Below are 11 crystals that contain cobalt with their volume per atom, formation energy and product of resistivity and mean free path, calculated with PBE using VASP.

```
crystal   structure  volume per atom (Å³)  formation energy (eV/atom)  resistivity × mean free path (×10⁻¹⁶ Ω m²)
CoRu          P-3m1                12.480                       0.109                                        5.57
Co2NiIr        R-3m                12.183                       0.081                                        5.72
CoNi2Cu       P-6m2                11.152                       0.018                                        6.01
Co2NiPd       P-6m2                12.207                       0.092                                        6.94
Fe2CoNi       P-6m2                11.279                       0.059                                        7.06
CoNiPt2        Pmm2                13.518                      -0.056                                        7.21
Co3Pd         P-6m2                12.172                       0.077                                        7.40
NbAlCo2      P4/mmm                12.848                      -0.364                                        8.30
Al4Co          R-3m                14.815                      -0.130                                        8.41
Fe2CoNi2     I4/mmm                11.391                      -0.026                                        9.81
AlCo2Mo      P4/mmm                12.241                      -0.297                                       13.16
```

Crystals with a higher formation energy tend to have a smaller product of resistivity and mean free path. Co3Pd and CoNi2Cu go against this. Co3Pd has the higher formation energy (0.077 eV/atom against 0.018 eV/atom), yet its product of resistivity and mean free path is larger (7.40 ×10⁻¹⁶ Ω m² against 6.01 ×10⁻¹⁶ Ω m²). Crystals that contain aluminium (3 of them) average 9.96 ×10⁻¹⁶ Ω m² in product of resistivity and mean free path, against 6.96 ×10⁻¹⁶ Ω m² for the remainder.